## On the Poisson's ratio and density of crystals of space group C2/m

Each of the 15 crystals of space group C2/m in the table has been treated with PET-MAD-S 1.6 in UPET, and the Poisson's ratio and density given there are the results of these calculations. It should be kept in mind that calculations like these cannot tell whether all of the crystals can be made. Several exist only on paper.

```
crystal	Poisson's ratio	density (g/cm³)
AgSbS3	0.2826	4.21
Y2AlGe2Sn	0.2654	5.92
Ac4AsPH4Br2	0.1853	7.18
Ge6TeSe5	0.1934	5.59
YScAlN3	0.3390	4.85
In5Ag2	0.4544	8.31
YSc4InN6	0.2119	5.34
Pb6Te3Se2S	0.2884	7.90
K2BiSbTe4	0.2698	5.20
Ta2Br	0.3016	13.05
Hf6Al2CN	0.2160	11.30
Pb5SeS4	0.2926	7.56
ZrHf5C6	0.1836	11.59
Mg3Te2Se	0.2258	4.63
Zr6CN5	0.2248	7.08
```

At the upper end of the Poisson's ratio values stands In5Ag2 with 0.4544. The lower end is held by ZrHf5C6, with 0.1836. Across these crystals, density and Poisson's ratio appear to vary independently of one another.